# Substitution energy and maximum gap near the Fermi level for a set of iodine-doped crystals that contain sulfur

For 12 iodine-doped crystals that contain sulfur, the table gives substitution energy and maximum gap near the Fermi level. The values come from PBE+D3(BJ) calculations that I run in VASP.

```
crystal     crystal structure                                                               defect  substitution energy (eV)  max. gap near the Fermi level (eV)
Mo2Se3S                  P3m1                                            I-doped, cell of 36 atoms                     1.655                                 0.5
Ga2SeS                  P-6m2                                            I-doped, cell of 32 atoms                     1.532                                 0.5
W2Mo2Se7S                  Cm                                            I-doped, cell of 24 atoms                     1.412                                 0.5
WMo3Se7S                 P3m1                                            I-doped, cell of 36 atoms                     1.344                                 0.4
MoSeS                      Pm                                            I-doped, cell of 24 atoms                     1.331                                 0.5
BiSBr                    Pnma                                            I-doped, cell of 24 atoms                     1.034                                 1.8
Pt3SnSe2S6               P3m1                                            I-doped, cell of 36 atoms                     0.929                                 0.2
SnS2                CdI2 type  I-doped, +1.6% biaxial strain in the (0001) plane, cell of 27 atoms                     0.434                                 1.2
PtSn3Se2S6                 Cm                                            I-doped, cell of 24 atoms                     0.312                                 0.9
Sn3Se4S2                   Cm                                            I-doped, cell of 27 atoms                     0.077                                 0.6
Bi3Te2S                 P-3m1                                            I-doped, cell of 36 atoms                     0.056                                 0.2
Sn4Se3S5                   Cm                                            I-doped, cell of 24 atoms                    -0.125                                 0.7
```

Between the maximum gap near the Fermi level and the substitution energy, this table shows no clear relation. The substitution energy ranges from -0.125 eV for I-doped Sn4Se3S5 up to 1.655 eV for I-doped Mo2Se3S. The defect energies are for neutral defects, with atoms exchanged with the pure elements.